# Progress table: ionisation energy and band gap of films with (111) faces

I have now computed ionisation energy and band gap for 7 films with (111) faces with HSE06@PBE, running GPAW, and the results are collected in the following table. For the structures I used geometries previously relaxed with PBEsol.

| crystal | crystal structure | film | ionisation energy (eV) | band gap (eV) |
|---|---|---|---|---|
| CaCl2(111) | fluorite | 7.6 Å | 8.31 | 6.58 |
| SrCl2(111) | fluorite | 8.0 Å | 8.23 | 6.58 |
| SnF2(111) | fluorite | 16.7 Å | 6.38 | 4.17 |
| Na4Ag2S3(111) | – | 11 Å, Ag at the surface | 6.11 | 1.81 |
| Si(111) | diamond | 9.4 Å, H-capped | 5.16 | 1.75 |
| C(111) | diamond | 6.2 Å, H-capped | 4.43 | 3.67 |
| Na2O(111) | antifluorite | 16.0 Å | 4.34 | 3.05 |

Broadly, a crystal with a larger band gap also has a higher ionisation energy in these results. I note an exception in C(111) compared with Na4Ag2S3(111): its band gap is larger (3.67 eV versus 1.81 eV), while its ionisation energy is lower (4.43 eV versus 6.11 eV). Na2O(111) and Si(111) break the tendency as well. In my results Na2O(111) has the larger band gap, 3.05 eV against 1.75 eV for Si(111), while its ionisation energy of 4.34 eV is lower than the 5.16 eV I obtained for Si(111).